None of the numbers in this table were measured. They are the volumes per atom of 8 crystals of space group P-3m1, computed with PBE+D4 in VASP 6.6.1. Only the mean atomic mass does not come from the calculations, since it is determined by the formula.

```
crystal,volume per atom (Å³),mean atomic mass (u)
CdI2,35.6,122.1
Mg3Sb2,25.6,63.3
EuZn2P2,19.0,68.9
MoS2,17.1,53.4
CaMn2P2,16.3,42.4
Ga3Ni2,13.2,65.3
Al2O3,11.4,20.4
MnO2,10.7,29.0
```

The volume per atom and the mean atomic mass are broadly linked, in that crystals with a larger volume per atom mostly show a higher mean atomic mass. One exception is MoS2. Its volume per atom of 17.1 Å³ is larger than the 13.2 Å³ of Ga3Ni2, but its mean atomic mass, at 53.4 u, is lower than that of Ga3Ni2, at 65.3 u. The volume per atom ranges from 10.7 Å³ for MnO2 up to 35.6 Å³ for CdI2.